The table lists the work function, density of states near the Fermi level and maximum atomic spin moment of 9 films with (11-20) faces, calculated with LDA in VASP 6.6.1. The crystal structures were relaxed beforehand with PBEsol.

| crystal | crystal structure | film | work function (eV) | DOS within 0.2 eV of the Fermi level (states/eV per atom) | max. spin moment of an atom (μB) |
|---|---|---|---|---|---|
| ZnCrTe2(11-20) | R-3m | 7.9 Å | 4.50 | 0.5 | 3.770 |
| CrPtTe2(11-20) | P-3m1 | 4.2 Å | 4.65 | 0.5 | 2.639 |
| Cr2SbTe(11-20) | P-6m2 | 6.0 Å | 4.64 | 0.6 | 3.255 |
| V2C(11-20) | CdI2 type | 7.2 Å | 4.00 | 0.8 | 0.436 |
| MnBi(11-20) | NiAs type | 4.2 Å | 4.39 | 0.8 | 3.110 |
| CoPt(11-20) | WC type | 9.4 Å | 5.22 | 1.4 | 1.910 |
| CoNi(11-20) | WC type | 4.9 Å | 4.79 | 1.6 | 1.851 |
| CoRh(11-20) | WC type | 9.2 Å | 4.90 | 1.7 | 1.860 |
| Ni(11-20) | hcp | 7.3 Å | 4.90 | 1.8 | 0.726 |

A higher density of states near the Fermi level tends to go with a smaller maximum atomic spin moment, although not in every case. One departure from the trend concerns CoRh(11-20) and V2C(11-20). The density of states near the Fermi level is 1.7 states/eV per atom for CoRh(11-20) and 0.8 states/eV per atom for V2C(11-20), while the maximum atomic spin moment is 1.860 μB and 0.436 μB respectively, so the maximum atomic spin moment of CoRh(11-20) is larger. A mean density of states near the Fermi level of 0.5 states/eV per atom applies to the 3 crystals that contain tellurium, while the rest average 1.4 states/eV per atom.